For 16 crystals with the zinc-blende structure, the elastic constant C12, lattice parameter a, minimum direct gap and heat capacity at 300 K were calculated with LDA using VASP. The results are given below.

| crystal | C12 (GPa) | a (Å) | minimum direct gap (eV) | isobaric heat capacity at 300 K (J/(K·mol of atoms)) |
|---|---|---|---|---|
| BN | 193.3 | 3.59 | 8.812 | 7.87 |
| AlN | 167.7 | 4.35 | 4.389 | 15.02 |
| MgO | 118.8 | 4.52 | 3.709 | 17.95 |
| BAs | 76.9 | 4.75 | 3.274 | 17.02 |
| ZnS | 70.6 | 5.31 | 2.130 | 22.41 |
| AlP | 68.5 | 5.44 | 3.207 | 20.57 |
| GaP | 63.6 | 5.39 | 1.895 | 21.75 |
| ZnSe | 58.9 | 5.58 | 1.259 | 23.66 |
| AlAs | 57.1 | 5.64 | 1.965 | 22.03 |
| BeSe | 56.8 | 5.09 | 4.423 | 19.59 |
| GaAs | 53.7 | 5.61 | 0.511 | 23.26 |
| CdSe | 52.0 | 6.02 | 0.418 | 24.01 |
| CuI | 49.2 | 5.87 | 1.261 | 24.50 |
| AlSb | 42.5 | 6.13 | 1.518 | 22.76 |
| CdTe | 40.0 | 6.42 | 0.634 | 24.34 |
| MgTe | 34.1 | 6.38 | 2.389 | 23.43 |

Where the lattice parameter a is larger, the heat capacity at 300 K is usually higher as well. AlSb and ZnSe run against this tendency: AlSb has the larger lattice parameter a (6.13 Å against 5.58 Å), yet its heat capacity at 300 K is lower (22.76 J/(K·mol of atoms) against 23.66 J/(K·mol of atoms)).

CuI shows the highest heat capacity at 300 K, 24.50 J/(K·mol of atoms), while BN shows the lowest heat capacity at 300 K, 7.87 J/(K·mol of atoms). Moving down the group in the series AlN 15.02 J/(K·mol of atoms), AlP 20.57 J/(K·mol of atoms), AlAs 22.03 J/(K·mol of atoms), AlSb 22.76 J/(K·mol of atoms), the heat capacity at 300 K grows at each step.